Here are the elastic constant C11, shear modulus and volume per atom I calculated for 9 crystals of two elements, using PBEsol+D3(BJ) as implemented in GPAW.

```
crystal    structure  C11 (GPa)  shear modulus (GPa)  volume per atom (Å³)
ZnS      zinc blende      111.8                   34                  18.7
CaHg       CsCl type       70.7                   27                  24.5
ZnSe     zinc blende       94.2                   29                  21.7
SrHg       CsCl type       56.7                   21                  28.6
TeO2          rutile      185.9                   48                  14.0
BaHg       CsCl type       49.3                   18                  32.6
GaBi     zinc blende       66.8                   22                  30.5
GaSb     zinc blende       87.2                   32                  27.6
AlAs        wurtzite      132.8                   38                  22.3
```

The volume per atom tends to move opposite to the elastic constant C11, in the sense that crystals whose elastic constant C11 is higher mostly have a smaller volume per atom. An example that does not follow the pattern is GaBi, whose elastic constant C11 of 66.8 GPa exceeds the 56.7 GPa of SrHg, while the volume per atom of GaBi (30.5 Å³) is larger than that of SrHg (28.6 Å³). No crystal in the table has a volume per atom above that of BaHg, which is 32.6 Å³, or below that of TeO2, which is 14.0 Å³. The mean volume per atom is 28.6 Å³ for the 3 crystals that contain mercury and 22.5 Å³ for all the others. With each step down the group for the one element that changes, the volume per atom increases, as the series CaHg 24.5 Å³, SrHg 28.6 Å³, BaHg 32.6 Å³ shows.